We calculate the elastic constant C11, Young's modulus and elastic constant C12 of 13 crystals that contain oxygen with CHGNet 0.3.0 in the chgnet package, and the following table reports the results. Unlike the other columns, the mean atomic mass requires no calculation, since the formula determines it.

```
crystal                    C11 (GPa)  Young's modulus (GPa)  C12 (GPa)  mean atomic mass (u)
TiO2 (rutile)                    247                 236.72        161                    27
Li2SnO2 (P-3m1)                  118                  94.71         65                    33
Na2VOsO6 (R-3)                   200                  90.10         89                    38
ZnO (rock salt)                  186                 114.04        139                    41
SrNbO3 (cubic perovskite)        282                 146.12        100                    46
Cs3ScV2O8 (P-3m1)                 92                  42.75         40                    48
Sr3HfVO7 (I4mm)                  240                 152.35         65                    50
W2MoO9 (P-3m1)                   302                 229.90        108                    51
Ba2TiO4 (I4/mmm)                 162                 111.77         56                    55
Sr3CoIrO6 (R-3c)                 130                  80.88         71                    55
ScFeBi2O6 (R3)                   160                 100.23         85                    61
FeRuBi2O6 (R3)                   130                  59.97         90                    67
Bi2TeO2 (I4/mmm)                 100                  22.64         71                   116
```

For the Young's modulus, TiO2 marks the upper end of the table at 236.72 GPa, and Bi2TeO2 marks the lower end at 22.64 GPa. The table shows a general tendency for the elastic constant C11 to rise as the Young's modulus rises. One exception concerns Ba2TiO4 and Na2VOsO6: Ba2TiO4 has the higher Young's modulus, 111.77 GPa compared with 90.10 GPa, but its elastic constant C11, 162 GPa, is lower than the 200 GPa of Na2VOsO6.

These calculations leave open whether each of the crystals can actually be made, and some are known only on paper.